**Table of density and volume per atom for crystals of space group R-3m**

What follows is a table of density and volume per atom for 11 crystals of space group R-3m, computed with RPBE in VASP 6.6.1. The mean atomic mass is not a result of the calculations. It follows directly from the formula.

| crystal | density (g/cm³) | volume per atom (Å³) | mean atomic mass (u) |
|---|---|---|---|
| Pd2Bi2Te | 9.5 | 26.4 | 151.68 |
| CuAu | 13.7 | 15.8 | 130.26 |
| CaO | 3.2 | 14.7 | 28.04 |
| FeAu | 13.3 | 15.8 | 126.41 |
| GaP | 3.9 | 21.6 | 50.35 |
| Te | 6.3 | 33.8 | 127.60 |
| Li | 0.6 | 20.8 | 6.94 |
| B | 2.4 | 7.4 | 10.81 |
| P | 3.1 | 16.7 | 30.97 |
| Bi | 9.0 | 38.8 | 208.98 |
| Sb | 6.1 | 33.2 | 121.76 |

The density and the mean atomic mass mostly move together in this table, with a higher density usually meaning a higher mean atomic mass. Compare CuAu with Bi: the density is 13.7 g/cm³ for CuAu and 9.0 g/cm³ for Bi, so CuAu has the higher density. Even so, its mean atomic mass of 130.26 u is lower than the 208.98 u of Bi. Bi is less dense than CuAu even with its heavier atoms. The whole explanation is volume: Bi has 38.8 Å³ per atom, CuAu has 15.8 Å³. Density being mean atomic mass over volume per atom, the larger volume decides it. Of the crystals in the table, CuAu has the highest density (13.7 g/cm³) and Li the lowest density (0.6 g/cm³).

RPBE usually gives volumes slightly larger than measured ones, and so densities slightly too low.